We calculated the effective electron mass and minimum direct gap of 11 crystals that contain niobium with PBEsol, using CP2K, and the results are collected in the following table.

| crystal | structure | electron mass (mₑ) | minimum direct gap (eV) |
|---|---|---|---|
| TaNbN2 | Imm2 | 0.45 | 0.64 |
| K3TaNb2O9 | Cm | 0.50 | 2.34 |
| NaNbO3 | R3m | 0.66 | 3.22 |
| NbBiO4 | P-4m2 | 0.68 | 0.70 |
| YNbO4 | Cmmm | 0.83 | 2.36 |
| LuNbO4 | I4_1/amd | 0.96 | 3.96 |
| NbGaO4 | P2/c | 1.02 | 3.12 |
| TiNbAlO6 | P4_2nm | 1.25 | 1.81 |
| HfNbNO3 | P2_1 | 1.92 | 2.56 |
| Nb2GeO6 | R3 | 2.73 | 2.02 |
| Nb2SnO6 | R3 | 4.51 | 2.14 |

The effective electron mass ranges from 0.45 mₑ for TaNbN2 to 4.51 mₑ for Nb2SnO6. A comparison of the effective electron mass with the minimum direct gap reveals no clear trend for the crystals listed.